Calculated values of bulk modulus, shear modulus and lattice parameter c are reported here for 9 crystals of space group P2_1/m that contain nitrogen. All calculations used MACE-MPA-0 as implemented in MACE 0.3.16.

\begin{tabular}{lrrr}
\hline
crystal & bulk modulus (GPa) & shear modulus (GPa) & c (Å) \\
\hline
GeSn2N4 & 139 & 34.7 & 8.618 \\
Hf2GeN4 & 95 & 43.1 & 8.535 \\
Ge2SnN4 & 159 & 50.7 & 8.458 \\
Si2SnN4 & 169 & 61.0 & 8.157 \\
Zr2HfN3 & 257 & 130.1 & 7.937 \\
ZrHfNbN3 & 266 & 112.6 & 7.817 \\
Ti3CN2 & 276 & 196.5 & 7.392 \\
Nb2Cr2CN & 300 & 139.3 & 7.154 \\
ZrHfCN & 263 & 175.6 & 5.656 \\
\hline
\end{tabular}

The lattice parameter c ranges from 5.656 Å for ZrHfCN to 8.618 Å for GeSn2N4. Where the shear modulus is higher, the lattice parameter c is usually smaller. The tendency does not hold for Zr2HfN3 compared with ZrHfNbN3. With shear modulus values of 130.1 GPa and 112.6 GPa, their lattice parameters c are 7.937 Å and 7.817 Å, so the lattice parameter c of Zr2HfN3 is larger. Separating the 3 crystals that contain carbon from the others gives mean lattice parameters c of 6.734 Å and 8.254 Å, respectively.